Calculated density of states near the Fermi level and maximum atomic spin moment of films with (010) faces

In a series of VASP calculations with PBE, the density of states near the Fermi level and maximum atomic spin moment were determined for 11 films with (010) faces, and the table summarizes the outcome.

<table>
<tr><th>crystal</th><th>crystal structure</th><th>film</th><th>DOS within 0.2 eV of the Fermi level (states/eV per atom)</th><th>max. spin moment of an atom (μB)</th></tr>
<tr><td>TiVO4(010)</td><td>Cmmm</td><td>9.9 Å</td><td>0.3</td><td>1.37</td></tr>
<tr><td>TaVO4(010)</td><td>Cmmm</td><td>6.7 Å</td><td>0.5</td><td>1.79</td></tr>
<tr><td>CoNi2Ge3(010)</td><td>–</td><td>10 Å, Co at the surface</td><td>0.6</td><td>0.70</td></tr>
<tr><td>FeSb2(010)</td><td>–</td><td>10 Å, Sb at the surface</td><td>0.8</td><td>2.01</td></tr>
<tr><td>CrNiTe2(010)</td><td>Imm2</td><td>5.7 Å</td><td>0.8</td><td>3.69</td></tr>
<tr><td>Fe6CoCu(010)</td><td>–</td><td>8 Å, Cu at the surface</td><td>0.9</td><td>2.73</td></tr>
<tr><td>FeCo(010)</td><td>Amm2</td><td>8.0 Å</td><td>0.9</td><td>2.83</td></tr>
<tr><td>FeCoB(010)</td><td>Pbcm</td><td>10.1 Å</td><td>1.0</td><td>2.64</td></tr>
<tr><td>CoNiB(010)</td><td>Ima2</td><td>5.0 Å</td><td>1.1</td><td>1.28</td></tr>
<tr><td>Fe3CoNiPt(010)</td><td>Amm2</td><td>3.7 Å</td><td>1.2</td><td>3.01</td></tr>
<tr><td>Ti3Ni2Mo5(010)</td><td>–</td><td>12 Å, Ni at the surface</td><td>1.3</td><td>0.30</td></tr>
</table>

Comparing the maximum atomic spin moment with the density of states near the Fermi level, we find no consistent pattern in these data. The density of states near the Fermi level spans a range from 0.3 states/eV per atom for TiVO4(010) up to 1.3 states/eV per atom for Ti3Ni2Mo5(010).